The values below are effective electron mass and band gap of 7 crystals of three elements, computed with PBEsol+SOC as implemented in GPAW 26.7.0. The crystal structures were relaxed beforehand with a different method, PBE.

```
crystal,electron mass (mₑ),band gap (eV)
Ga4As3P (Amm2),0.027,0.33
Ga3AsP2 (Imm2),0.068,0.99
Al4As3P (Amm2),0.302,1.13
GaBP2 (R3m),0.317,0.35
In2SeS (Pmn2_1),0.324,1.12
KAlF4 (I-4m2),0.591,6.33
KScF4 (I-4m2),2.121,6.05
```

Of all entries, KAlF4 has the largest band gap, 6.33 eV, and Ga4As3P the smallest, 0.33 eV. Crystals with a larger band gap mostly have a larger effective electron mass as well, though not without exception. Compare Ga3AsP2 and GaBP2: the band gap is 0.99 eV for Ga3AsP2 and 0.35 eV for GaBP2, yet the effective electron mass of Ga3AsP2, 0.068 mₑ, is smaller than that of GaBP2, 0.317 mₑ. Averaged over the 4 crystals that contain phosphorus, the band gap is 0.70 eV, compared with 4.50 eV for the rest.